### Crystals of space group I-4 that contain selenium: minimum direct gaps

For 6 crystals of space group I-4 that contain selenium we computed the minimum direct gaps with PBE0 in VASP, and the results are collected in the table. We did not relax the structures with the same method. They had been relaxed with PBEsol before these calculations. The mean atomic mass is not a calculated property here. It is taken straight from the composition given by the formula.

| crystal | minimum direct gap (eV) | mean atomic mass (u) |
|---|---|---|
| Cu2HgSiSe4 | 1.887 | 84 |
| In2CdSe4 | 2.465 | 94 |
| Al2CuAgSe4 | 2.863 | 68 |
| Ga2CdSe4 | 3.077 | 81 |
| AlPSe4 | 3.243 | 62 |
| Sc2CdSe4 | 4.061 | 74 |

A smaller minimum direct gap is usually found in the crystals with a higher mean atomic mass, although not in every case. Compare In2CdSe4 with Cu2HgSiSe4. Although In2CdSe4 has a higher mean atomic mass (94 u versus 84 u), its minimum direct gap is larger (2.465 eV versus 1.887 eV). In the minimum direct gap column the two ends are Sc2CdSe4 and Cu2HgSiSe4: Sc2CdSe4 has the largest minimum direct gap with 4.061 eV, and Cu2HgSiSe4 the smallest minimum direct gap with 1.887 eV.